The following table contains calculated values: the density of states near the Fermi level, degree of spin polarisation near the Fermi level and net spin moment per atom of 12 crystals of space group P4/mmm that contain cobalt, obtained with LDA in Quantum ESPRESSO. The crystal structures had been relaxed with PBEsol before these calculations. The mean atomic mass is included for reference. It is derived from the formula, not from the calculations.

| crystal | DOS within 0.2 eV of the Fermi level (states/eV per atom) | degree of spin polarisation (%) | net moment per atom (μB) | mean atomic mass (u) |
|---|---|---|---|---|
| CoPd | 1.3 | 75.60 | 1.11 | 83 |
| Fe3Co2Ni | 1.1 | 74.59 | 2.03 | 57 |
| Co3Pd | 1.1 | 71.41 | 1.34 | 71 |
| FeCo2Pd | 0.9 | 64.24 | 1.60 | 70 |
| TaCo7 | 1.0 | 62.98 | 1.09 | 74 |
| Fe2CoPd | 1.0 | 61.75 | 1.83 | 69 |
| Co2NiPt4Ir | 1.6 | 47.18 | 0.52 | 144 |
| Co3Ir | 1.4 | 17.97 | 1.09 | 92 |
| NbCo2Ni | 1.0 | 13.10 | 0.07 | 67 |
| GaCo2NiN | 0.8 | 12.62 | 0.26 | 52 |
| Fe5Co2PdPt2 | 1.6 | 9.91 | 1.18 | 89 |
| Al4Co2NiIr | 0.6 | 4.92 | 0.03 | 60 |

On the whole, the crystals with the larger net spin moment per atom are also those with the higher degree of spin polarisation near the Fermi level. Compare Fe2CoPd with CoPd. The net spin moment per atom is larger for Fe2CoPd (1.83 μB, against 1.11 μB), while the degree of spin polarisation near the Fermi level of Fe2CoPd is lower (61.75 %, against 75.60 %). CoPd shows the highest degree of spin polarisation near the Fermi level in the table (75.60 %), while the lowest belongs to Al4Co2NiIr (4.92 %). Separating the 3 crystals that contain iridium from the others gives mean degrees of spin polarisation near the Fermi level of 23.36 % and 49.58 %, respectively. With net spin moment per atom values of 1.11 μB and 1.09 μB, CoPd and Co3Ir are close in this respect. Their degrees of spin polarisation near the Fermi level, 75.60 % and 17.97 %, are not.

Calculations of this kind do not show whether all of these crystals can be made, and some of them exist only on paper.